# Densities of states near the Fermi level of crystals of four elements

The table below lists the densities of states near the Fermi level of 12 crystals of four elements, calculated with AM05 in VASP. Before these calculations, the structures were relaxed with PBE. The column for mean atomic mass needs no calculation, since it follows from the chemical formula.

| crystal | structure | DOS within 0.2 eV of the Fermi level (states/eV per atom) | mean atomic mass (u) |
|---|---|---|---|
| BaNi2GeSn | I4mm | 0.677 | 89.21 |
| CaFeSO | Cmcm | 0.660 | 36.00 |
| ZrTaSiGe | Pmm2 | 0.440 | 93.22 |
| VWMoSi6 | Fmm2 | 0.334 | 55.47 |
| GaInAsN | R3m | 0.299 | 68.37 |
| PdPtSiGe | Pm | 0.256 | 100.55 |
| MgSi2GeP4 | I-4 | 0.204 | 34.63 |
| Mg2HgGeO4 | R3m | 0.192 | 48.23 |
| TiSnPb2Se6 | Pmm2 | 0.149 | 105.48 |
| LaSn2PbO6 | R32 | 0.136 | 67.95 |
| W2MoSi4Ge2 | Cm | 0.131 | 80.14 |
| CaLaSn2O6 | R32 | 0.117 | 51.24 |

The density of states near the Fermi level ranges from 0.117 states/eV per atom for CaLaSn2O6 to 0.677 states/eV per atom for BaNi2GeSn. The density of states near the Fermi level does not follow the mean atomic mass in any clear way here.